Below are the minimum optical phonon frequency, shear modulus and bulk modulus of 10 crystals of four elements. The values come from PET-MAD-S 1.6 calculations done in UPET, not from measurement.

| crystal | structure | min. optical phonon at Γ (cm⁻¹) | shear modulus (GPa) | bulk modulus (GPa) |
|---|---|---|---|---|
| HfSi4GeN8 | R3m | 128.38 | 190 | 256.2 |
| V3InCu3Pd | P4mm | 105.98 | 56 | 140.3 |
| MgZrTlIr | F-43m | 108.36 | 32 | 116.7 |
| Al2Ga4As3N3 | P3m1 | 46.06 | 55 | 103.7 |
| Al2Ga2InP5 | Imm2 | 65.03 | 44 | 76.1 |
| AlGaIn4As6 | P3m1 | 30.82 | 30 | 59.1 |
| Cd6Te2SeS3 | P3m1 | 20.48 | 15 | 48.9 |
| Cd2Sn2Sb3P | C2 | 42.57 | 20 | 45.5 |
| Zn2Hg3Te4Se | Imm2 | 23.07 | 17 | 43.5 |
| BaTiAg2Se4 | I222 | 31.28 | 13 | 36.2 |

The minimum optical phonon frequency and the bulk modulus broadly follow each other in this table: where one is higher, the other is mostly higher. Against the tendency, the bulk modulus of BaTiAg2Se4 is lower than that of Cd6Te2SeS3 (36.2 GPa against 48.9 GPa), even though BaTiAg2Se4 has the higher minimum optical phonon frequency (31.28 cm⁻¹ against 20.48 cm⁻¹). If we take only the 3 crystals that contain selenium, the mean minimum optical phonon frequency is 24.94 cm⁻¹, compared with 75.31 cm⁻¹ for the remaining ones. The highest minimum optical phonon frequency belongs to HfSi4GeN8, at 128.38 cm⁻¹. The lowest belongs to Cd6Te2SeS3, at 20.48 cm⁻¹.